**Band gap and elastic constant C33 computed for a set of crystals of three elements**

We report the band gap and elastic constant C33 of 10 crystals of three elements. All values were computed with revPBE+D3(BJ) in CP2K.

```
crystal,structure,band gap (eV),C33 (GPa)
GePbAs2,R3m,0.000,44
Cd5TeSe4,I-4m2,0.584,55
AlIn2Sb3,P3m1,0.276,89
In2SbP,R3m,0.000,98
Al3As2P,P3m1,1.456,162
AlIn2As3,P3m1,0.310,119
Zn2SeS,P-4m2,1.780,96
ZnSnP2,I-42d,1.051,111
ZnGeP2,I-42d,1.310,131
AlInO3,R32,2.396,286
```

At 286 GPa, AlInO3 shows the highest elastic constant C33 of the set. GePbAs2 shows the lowest, with 44 GPa. A larger band gap usually goes with a higher elastic constant C33 in this set. Compare Cd5TeSe4 with In2SbP. The band gap is larger for Cd5TeSe4 (0.584 eV against 0.000 eV). The elastic constant C33 is lower for Cd5TeSe4 (55 GPa against 98 GPa). Averaged over the 4 crystals that contain aluminium, the elastic constant C33 is 164 GPa. The other crystals give a mean of 89 GPa.